## Films that contain yttrium: work function and density of states near the Fermi level

For 18 films that contain yttrium we calculated work function and density of states near the Fermi level with r2SCAN, using VASP, and collected the results in the table. Before these calculations, the structures were relaxed with PBE.

| crystal | crystal structure | film | work function (eV) | DOS within 0.2 eV of the Fermi level (states/eV per atom) |
|---|---|---|---|---|
| YB12(001) | Fm-3m | 11.2 Å | 5.3 | 0.162 |
| YCo2B2(101) | I4/mmm | 6.6 Å | 4.9 | 0.413 |
| YAuSn(10-10) | P6_3mc | 16.3 Å | 4.6 | 0.343 |
| YGa2(11-20) | – | 13 Å, Ga at the surface | 4.4 | 0.537 |
| YNi2Si2(100) | I4/mmm | 4.0 Å | 4.3 | 0.727 |
| YIrC2(010) | Amm2 | 11.6 Å | 4.2 | 0.157 |
| Y3Ga4Si2(11-20) | – | 13 Å, Si at the surface | 4.1 | 0.424 |
| YNi2B2C(100) | I4/mmm | 7.1 Å | 4.1 | 0.453 |
| Y3Ga4Pb2(11-20) | – | 13 Å, Pb at the surface | 4.0 | 0.415 |
| YAs(001) | – | 12 Å, Y at the surface | 3.9 | 0.047 |
| YMg(110) | CsCl type | 16.1 Å | 3.7 | 1.246 |
| YPdGe(110) | half-Heusler | 6.8 Å | 3.5 | 0.630 |
| YCu(110) | CsCl type | 7.4 Å | 3.2 | 0.834 |
| LaY(10-10) | NiAs type | 9.6 Å | 3.2 | 1.794 |
| YTiSi(100) | P4/nmm | 4.0 Å | 3.2 | 0.565 |
| YRe2(10-10) | P6_3/mmc | 9.4 Å | 3.1 | 0.581 |
| YAlNi(10-10) | P-62m | 18.1 Å | 3.0 | 0.767 |
| Y2C(11-20) | R-3m | 9.0 Å | 2.8 | 0.926 |

LaY(10-10) tops the table in density of states near the Fermi level with 1.794 states/eV per atom, while YAs(001) comes last with 0.047 states/eV per atom. There is a tendency for the work function to be smaller in crystals whose density of states near the Fermi level is higher. YGa2(11-20) and YAs(001) go against this. The density of states near the Fermi level is 0.537 states/eV per atom for YGa2(11-20) and 0.047 states/eV per atom for YAs(001), while the work function is 4.4 eV for YGa2(11-20) and 3.9 eV for YAs(001), so YGa2(11-20) has the larger work function despite its higher density of states near the Fermi level.